The following table summarises calculated longitudinal speed of sound, Poisson's ratio and mean nearest-neighbour distance for 11 crystals of three elements, obtained with PBEsol in the unnamed plane-wave code.

| crystal | longitudinal speed of sound (km/s) | Poisson's ratio | mean nearest-neighbour distance (Å) |
|---|---|---|---|
| ZrTa8Nb (P-1) | 4.11 | 0.375 | 2.8255 |
| Cu2AgSn (Amm2) | 4.15 | 0.358 | 2.6829 |
| CoNiW2 (Pmmm) | 5.49 | 0.304 | 2.6173 |
| VWSi4 (Cmmm) | 7.66 | 0.181 | 2.5642 |
| VNi4Mo (Pmmm) | 6.46 | 0.319 | 2.4860 |
| Pd3PtSi4 (Pm) | 5.54 | 0.320 | 2.4251 |
| Sc3In2N5 (Immm) | 7.69 | 0.238 | 2.2427 |
| Mg2TaO3 (P-3m1) | 6.75 | 0.258 | 2.0965 |
| VSnO4 (Cmmm) | 7.82 | 0.293 | 1.9406 |
| GeSn2N4 (P2_1/m) | 5.77 | 0.363 | 1.9230 |
| ZrGe2O6 (P-31m) | 8.07 | 0.277 | 1.9212 |

The longitudinal speed of sound ranges from 4.11 km/s for ZrTa8Nb to 8.07 km/s for ZrGe2O6. On the whole, the mean nearest-neighbour distance runs against the longitudinal speed of sound, with crystals of higher longitudinal speed of sound mostly showing a smaller mean nearest-neighbour distance.

A counterexample is provided by VWSi4, whose longitudinal speed of sound of 7.66 km/s is higher than the 5.77 km/s of GeSn2N4, while its mean nearest-neighbour distance of 2.5642 Å is larger than that of GeSn2N4, which is 1.9230 Å. Separating the table into the 3 crystals that contain oxygen and the rest gives mean values of the longitudinal speed of sound of 7.55 km/s and 5.86 km/s respectively.